This brief covers 10 films that contain indium. The minimum direct gap, ionisation energy and electron affinity in the table come from my LDA calculations in CP2K. The geometries come from an earlier relaxation with PBEsol.

```
crystal	crystal structure	film	minimum direct gap (eV)	ionisation energy (eV)	electron affinity (eV)
AlInO3(10-10)	P6_3/mmc	5.6 Å	1.4	6.36	4.94
InAs(110)	zinc blende	10.8 Å	0.6	4.93	4.36
InTlTe2(101)	I4/mcm	8.1 Å	1.0	4.95	4.20
Al3In2As5(100)	Imm2	8.3 Å	1.1	5.30	4.16
AlIn4Sb2P3(11-20)	R3m	8.6 Å	1.0	5.14	4.15
Sc2Al2InN5(100)	C2/m	8.8 Å	0.6	4.27	4.05
AlGaInAs3(010)	Imm2	4.1 Å	1.3	5.29	3.97
InSb(11-20)	wurtzite	9.2 Å	1.0	4.93	3.93
GaIn2As3(11-20)	P3m1	4.2 Å	1.7	5.24	3.75
Sc2InN3(001)	Immm	19.2 Å	0.4	4.09	3.68
```

I see a tendency for a higher ionisation energy to go with a larger minimum direct gap. It is not without exceptions. Compare Al3In2As5(100) with GaIn2As3(11-20): Al3In2As5(100) has the higher ionisation energy (5.30 eV versus 5.24 eV), but a minimum direct gap (1.1 eV) that is smaller than that of GaIn2As3(11-20) (1.7 eV). The minimum direct gap is largest for GaIn2As3(11-20) and smallest for Sc2InN3(001), at 1.7 eV and 0.4 eV respectively. With ionisation energies of 5.30 eV and 5.24 eV, Al3In2As5(100) and GaIn2As3(11-20) are almost alike. Their minimum direct gaps, 1.1 eV and 1.7 eV, are not.